For 12 point defects in crystals that contain zinc, the maximum shift of a host atom, outward shift of the neighbours and maximum atomic spin moment were calculated with r2SCAN using the unnamed code, and the results are collected in the table below.

| crystal | crystal structure | defect | max. shift of a host atom (Å) | mean outward shift of neighbours (Å) | max. spin moment of an atom (μB) |
|---|---|---|---|---|---|
| ZnGa2S4 | I-4 | Ga vacancy (site 2 of 2), cell of 34 atoms | 0.06 | 0.0 | 0.37 |
| Mn6ZnGeN2 | P4/mmm | N vacancy, cell of 39 atoms | 0.07 | -0.1 | 3.45 |
| KZnF3 | cubic perovskite | K vacancy, cell of 34 atoms | 0.09 | 0.1 | 0.06 |
| Mg3Zn2O5 | R-3m | Zn vacancy, cell of 39 atoms | 0.10 | 0.1 | 0.21 |
| ZnO | rock salt | Zn vacancy, cell of 53 atoms | 0.13 | 0.1 | 0.09 |
| Mg2ZnCdO4 | P3m1 | Zn vacancy, cell of 31 atoms | 0.20 | 0.2 | 0.47 |
| ZnF2 | Pbcn | Zn vacancy, cell of 23 atoms | 0.21 | 0.2 | 0.14 |
| ZnSiO3 | R-3 | Zn-on-Si antisite, cell of 40 atoms | 0.22 | 0.2 | 0.25 |
| Mn2ZnO6 | P-31m | Mn vacancy, cell of 26 atoms | 0.30 | 0.1 | 2.36 |
| MgZnGe4O10 | Amm2 | Zn-on-Ge antisite (site 2 of 2), cell of 48 atoms | 0.31 | 0.1 | 0.33 |
| ScZn3GaO6 | R3m | Zn vacancy (site 3 of 3), cell of 32 atoms | 0.33 | 0.3 | 0.44 |
| Mg2ZnHgO4 | Amm2 | Mg vacancy, cell of 31 atoms | 0.51 | 0.2 | 0.33 |

The N vacancy in Mn6ZnGeN2 tops the table for maximum atomic spin moment with 3.45 μB, while the K vacancy in KZnF3 comes last with 0.06 μB. There is no obvious connection between the maximum atomic spin moment and the outward shift of the neighbours of these crystals.